The table gives calculated band gap, electron affinity and ionisation energy for 6 films that contain oxygen. The calculations were done in SIESTA at the AM05 level. We did not relax the structures in this step. They had already been relaxed with HSE06.

```
crystal,crystal structure,film,band gap (eV),electron affinity (eV),ionisation energy (eV)
Sr3SiO(001),Pnma,3.5 Å,0.3,1.00,1.32
LaZnPO(101),P4/nmm,10.9 Å,1.1,1.59,2.67
AlAgO2(10-10),P6_3/mmc,12.5 Å,1.2,4.03,5.25
GeO2(10-11),P3_121,6.9 Å,1.8,5.70,7.50
YVO4(101),I4_1/a,9.1 Å,3.2,2.66,5.82
CaMoO4(101),I4_1/a,14.2 Å,3.6,2.21,5.85
```

When we compare the ionisation energy with the band gap, we see that a higher ionisation energy usually comes with a larger band gap. GeO2(10-11) and YVO4(101) depart from this pattern. The ionisation energy is higher for GeO2(10-11) (7.50 eV) than for YVO4(101) (5.82 eV), yet the band gap of GeO2(10-11), at 1.8 eV, is smaller than the 3.2 eV found for YVO4(101). The band gap ranges from 0.3 eV for Sr3SiO(001) up to 3.6 eV for CaMoO4(101).